Calculated density and volume per atom of crystals of two elements

Table 1 lists the density and volume per atom of 10 crystals of two elements, calculated at the PBEsol level with the unnamed code. Only the mean atomic mass is derived from the formula, not from the calculations.

| crystal | density (g/cm³) | volume per atom (Å³) | mean atomic mass (u) |
|---|---|---|---|
| WMo (P2_1/m) | 15.0 | 15.51 | 140 |
| Co3Pt (Cmmm) | 13.1 | 11.80 | 93 |
| TaC (P6_3/mmc) | 12.4 | 12.87 | 96 |
| InAu (NiAs type) | 11.8 | 21.88 | 156 |
| Pb3O4 (P4_2/mbc) | 8.7 | 18.59 | 98 |
| ZnCd (Fd-3m) | 8.2 | 18.05 | 89 |
| CoSb3 (Im-3) | 7.8 | 22.67 | 106 |
| Ag2S (P4_32_12) | 7.2 | 19.17 | 83 |
| InSb (P4/nmm) | 7.1 | 27.53 | 118 |
| Te11Se (C2) | 6.5 | 31.43 | 124 |

The volume per atom ranges from 11.80 Å³ for Co3Pt to 31.43 Å³ for Te11Se. Crystals with a higher density tend to have a smaller volume per atom. For InAu and ZnCd, the trend does not hold: the density is 11.8 g/cm³ for InAu and 8.2 g/cm³ for ZnCd, whereas the volume per atom is 21.88 Å³ and 18.05 Å³, respectively, so the volume per atom of InAu is larger. Despite occupying more volume per atom, InAu exceeds ZnCd in density. Its atoms weigh 156 u on average, compared with 89 u for ZnCd, and since density is mean atomic mass over volume per atom, this larger mass decides the comparison. Although their densities are almost equal, 7.2 g/cm³ for Ag2S and 7.1 g/cm³ for InSb, the volumes per atom differ markedly: 19.17 Å³ against 27.53 Å³.